## Minimum direct gap, ionisation energy and electron affinity, computed for sheets that contain selenium

The table lists minimum direct gap, ionisation energy and electron affinity for 9 sheets that contain selenium. All values were calculated at the HSE06@PBE level with GPAW 26.7.0. Crystal structures were relaxed with r2SCAN+rVV10 before these calculations.

```
crystal              form  minimum direct gap (eV)  ionisation energy (eV)  electron affinity (eV)
BiSb5Te6Se3  single layer                     1.29                     5.2                    4.15
SnSe             2 layers                     1.66                     4.7                    3.37
MoSe2            3 layers                     1.87                     5.2                    3.66
Ge2TeSe          2 layers                     1.19                     4.5                    3.28
Ge2Sb2Se5        2 layers                     0.55                     5.1                    4.55
Sn2TeSe      single layer                     1.27                     4.4                    3.17
Sn2SeS       single layer                     2.04                     4.8                    3.06
GeSnSeS      single layer                     1.82                     5.0                    3.61
WMoTe3Se         2 layers                     1.50                     5.0                    3.59
```

- Mean ionisation energy: 4.7 eV for the 4 crystals that contain tin, 5.0 eV for the rest.
- In most cases, the larger the electron affinity, the higher the ionisation energy.
- Ge2TeSe and Sn2SeS do not follow this tendency. The electron affinity of Ge2TeSe is larger (3.28 eV vs. 3.06 eV), yet its ionisation energy is lower than that of Sn2SeS (4.5 eV vs. 4.8 eV).